Computed maximum zone-centre phonon frequency without LO shift, lattice parameter a, minimum optical phonon frequency and density of crystals of space group P-42m that contain phosphorus

For 14 crystals of space group P-42m that contain phosphorus, the maximum zone-centre phonon frequency without LO shift, lattice parameter a, minimum optical phonon frequency and density were calculated with PET-OMat-S in UPET 0.3.1 and collected in the table below.

\begin{tabular}{lrrrr}
\hline
crystal & max. phonon at Γ, no LO shift (cm⁻¹) & a (Å) & min. optical phonon at Γ (cm⁻¹) & density (g/cm³) \\
\hline
Cd3Hg3P4 & 234.81 & 6.35 & -46.5 & 7.0 \\
In4SbAs2P & 267.48 & 6.25 & 49.0 & 5.2 \\
Zn3Cd3P4 & 290.93 & 6.00 & -52.9 & 5.1 \\
Cd3Cu3P4 & 307.09 & 5.87 & 37.1 & 5.5 \\
Mg3Cd3P4 & 322.55 & 6.16 & -68.8 & 3.8 \\
MgZn5P4 & 325.51 & 5.82 & -72.0 & 4.1 \\
Zn5CdP4 & 351.56 & 5.87 & -58.7 & 4.7 \\
Zn2CdP2 & 353.15 & 5.88 & -40.5 & 4.9 \\
Al4SbAs2P & 380.07 & 5.80 & 80.6 & 3.5 \\
In4As2PN & 393.84 & 5.83 & 58.0 & 5.4 \\
AlIn7P8 & 394.74 & 5.90 & 59.9 & 4.4 \\
Al4As2PN & 476.10 & 5.32 & 107.5 & 3.3 \\
B4SbAs2P & 752.85 & 4.87 & 160.7 & 5.0 \\
B4As2PN & 832.20 & 4.48 & 203.6 & 4.4 \\
\hline
\end{tabular}

Where the maximum zone-centre phonon frequency without LO shift was higher, the minimum optical phonon frequency was mostly higher too. An example that did not follow was Zn5CdP4 against In4SbAs2P. The maximum zone-centre phonon frequency without LO shift was 351.56 cm⁻¹ for Zn5CdP4 and 267.48 cm⁻¹ for In4SbAs2P, yet the minimum optical phonon frequency of Zn5CdP4 (-58.7 cm⁻¹) was lower than that of In4SbAs2P (49.0 cm⁻¹). Likewise, MgZn5P4 had a higher maximum zone-centre phonon frequency without LO shift than Cd3Hg3P4, 325.51 cm⁻¹ compared with 234.81 cm⁻¹. Its minimum optical phonon frequency, at -72.0 cm⁻¹, was nevertheless lower than the -46.5 cm⁻¹ recorded for Cd3Hg3P4. Negative values in the phonon table marked imaginary frequencies. A structure with one of these was not stable as given. Calculations of this kind do not show whether a crystal can be made, and some of the crystals here exist only on paper.